## Table of ionisation energy and band gap for films with (11-20) faces that contain phosphorus

Listed here are 13 films with (11-20) faces that contain phosphorus with their ionisation energy and band gap. The values come from calculations with r2SCAN, run in the unnamed code.

\begin{tabular}{lrrrr}
\hline
crystal & crystal structure & film & ionisation energy (eV) & band gap (eV) \\
\hline
K4ZnP2(11-20) & R-3m & 8.4 Å & 2.821 & 0.618 \\
Cs4CdAsP(11-20) & R3m & 6.2 Å & 1.635 & 0.692 \\
InBPN(11-20) & P3m1 & 8.4 Å & 4.941 & 0.729 \\
NaSnP(11-20) & P6\_3mc & 5.9 Å & 4.323 & 1.161 \\
GaInP2(11-20) & P3m1 & 6.0 Å & 5.738 & 1.349 \\
Ga5As3P2(11-20) & R3m & 7.9 Å & 5.362 & 1.371 \\
Ga5As2P3(11-20) & R3m & 7.9 Å & 5.438 & 1.412 \\
In5AsP4(11-20) & R3m & 8.5 Å & 5.389 & 1.518 \\
BP(11-20) & wurtzite & 6.3 Å & 5.875 & 1.594 \\
GaIn4P5(11-20) & R3m & 8.2 Å & 5.492 & 1.653 \\
In5Sb2P3(11-20) & R3m & 4.3 Å & 5.340 & 1.739 \\
AlGa2AsP2(11-20) & P3m1 & 3.9 Å & 5.870 & 2.234 \\
AlGa3InP5(11-20) & R3m & 3.9 Å & 5.915 & 2.277 \\
\hline
\end{tabular}

- Crystals with a larger band gap tend to have a higher ionisation energy as well.
- Compared with GaInP2(11-20), In5Sb2P3(11-20) has a larger band gap, 1.739 eV against 1.349 eV. Even so, its ionisation energy of 5.340 eV is lower than that of GaInP2(11-20), 5.738 eV.
- Split by whether they contain gallium, the crystals give mean band gaps of 1.716 eV for the 6 that do and 1.150 eV for the others.
- Of the crystals listed, AlGa3InP5(11-20) has the largest band gap, 2.277 eV, and K4ZnP2(11-20) the smallest, 0.618 eV.